# Calculated elastic constant C11 and Debye temperature of crystals of space group P4/mmm

The calculations cover 12 crystals of space group P4/mmm. They were run with PET-OMat-S in UPET. The table collects the resulting elastic constant C11 and Debye temperature.

\begin{tabular}{lrr}
\hline
crystal & C11 (GPa) & elastic Debye temperature (K) \\
\hline
TiNbC2 & 496 & 781.2 \\
Ti2MnIr & 358 & 428.2 \\
CoMo3 & 348 & 372.2 \\
FeCo2Pd & 234 & 411.1 \\
TiAl5Rh & 213 & 518.9 \\
Mn2CdSi & 199 & 272.1 \\
In4CuAu & 82 & 189.3 \\
KLaSn2S6 & 74 & 256.2 \\
BaSrPCl & 62 & 244.6 \\
Na2CaIN & 51 & 319.4 \\
Li5InP & 49 & 309.5 \\
CsSnI2Cl & 39 & 133.4 \\
\hline
\end{tabular}

Crystals with a higher elastic constant C11 mostly have a higher Debye temperature as well. This is a tendency, not a strict rule. Compare In4CuAu with Li5InP. The elastic constant C11 of In4CuAu is higher, 82 GPa against 49 GPa. But the Debye temperature of In4CuAu is lower, 189.3 K against 309.5 K. TiNbC2 has the highest Debye temperature here, 781.2 K. CsSnI2Cl has the lowest, 133.4 K.